Calculation of band gap, density and volume per atom for crystals that contain oxygen

Calculations were carried out with VASP at the rVV10+U level for 7 crystals that contain oxygen. The band gap, density and volume per atom obtained are listed below.

\begin{tabular}{lrrrr}
\hline
crystal & structure & band gap (eV) & density (g/cm³) & volume per atom (Å³) \\
\hline
AgMo2BiO8 & I-4 & 2.16 & 6.39 & 13.8 \\
AlCuO2 & R-3m & 2.05 & 4.92 & 10.3 \\
Cr2AgBiO8 & I-4 & 1.40 & 5.90 & 12.9 \\
CrAgMoBiO8 & I-4 & 1.37 & 6.13 & 13.4 \\
ZnAlTlO4 & R3m & 0.94 & 7.11 & 12.0 \\
TlCuO2 & R-3m & 0.00 & 7.74 & 16.1 \\
ZnInTlO4 & R3m & 0.00 & 7.57 & 14.1 \\
\hline
\end{tabular}

Among the crystals listed, the volume per atom is largest for TlCuO2, at 16.1 Å³, and smallest for AlCuO2, at 10.3 Å³. The density and the volume per atom are found to rise together in most cases. ZnAlTlO4 goes against this: its density is higher than that of CrAgMoBiO8 (7.11 g/cm³ against 6.13 g/cm³), yet its volume per atom is smaller (12.0 Å³ against 13.4 Å³). Density equals mean atomic mass over volume per atom. If the mass is given in u and the volume in Å³, multiplication by 1.6605 gives g/cm³.